# Crystals of space group P3: shear modulus and lattice parameter a

Please find below the shear modulus and lattice parameter a of 7 crystals of space group P3, which I calculated with PET-OMat-S in UPET.

| crystal | shear modulus (GPa) | a (Å) |
|---|---|---|
| Ta3VCr2C6 | 104.8 | 5.11 |
| Sc3Al3Ga3In2BN12 | 75.4 | 5.67 |
| Si5GeSnC5 | 128.9 | 5.72 |
| Sc3Al3Ga2In3BN12 | 70.4 | 5.72 |
| Ni3SeS | 45.6 | 5.88 |
| Ca3Ag3AsP2 | 38.4 | 7.14 |
| MgBe4CdTe6 | 22.5 | 7.28 |

The lattice parameter a and the shear modulus tend to move in opposite directions: crystals with a larger lattice parameter a mostly show a lower shear modulus. This does not hold for Si5GeSnC5 and Sc3Al3Ga3In2BN12. The lattice parameter a of Si5GeSnC5 is larger, at 5.72 Å against 5.67 Å, but its shear modulus is higher, at 128.9 GPa against 75.4 GPa.

The lattice parameter a is largest for MgBe4CdTe6 and smallest for Ta3VCr2C6, at 7.28 Å and 5.11 Å. Sc3Al3Ga3In2BN12 and Si5GeSnC5 have nearly the same lattice parameter a (5.67 Å and 5.72 Å) but clearly different values of shear modulus (75.4 GPa and 128.9 GPa). Whether each of these crystals can be made is not something these calculations reveal, and a number of them exist only on paper.